We calculated the net spin moment per atom and formation energy of 17 crystals that contain titanium with r2SCAN, using VASP. The results are given in the table. These calculations do not show whether all of these crystals can be made. Some exist only on paper.

| crystal | structure | net moment per atom (μB) | formation energy (eV/atom) |
|---|---|---|---|
| Ti3Cu4 | I4/mmm | 0.066 | -0.14 |
| HfTi2TaO8 | Pmmm | 0.074 | -3.35 |
| HfTi2TaO8 | Pm | 0.083 | -3.38 |
| Ti3VO8 | Cmmm | 0.083 | -3.17 |
| LaMgTiO4 | I4mm | 0.143 | -2.94 |
| NaTi2O4 | Pnma | 0.143 | -3.07 |
| TiVO4 | P2_12_12_1 | 0.167 | -3.00 |
| HfTi2MoO8 | C2/m | 0.167 | -3.14 |
| TiAu2 | I4/mmm | 0.177 | -0.49 |
| TiV3W8 | P-4m2 | 0.179 | 0.32 |
| Sr2TiCrO6 | Fm-3m | 0.200 | -3.09 |
| Ti2VWSe8 | Cmm2 | 0.230 | -0.80 |
| TiV3O8 | Immm | 0.250 | -2.82 |
| TiAlAg2 | P4/mmm | 0.307 | -0.04 |
| HfTiMo2O8 | P2/m | 0.333 | -2.79 |
| TiVO3 | cubic perovskite | 0.600 | -2.32 |
| EuTiO3 | I4/mcm | 1.395 | -3.51 |

EuTiO3 has the largest net spin moment per atom, at 1.395 μB, and Ti3Cu4 the smallest, at 0.066 μB. Across the table, the formation energy does not predict the net spin moment per atom in any clear way.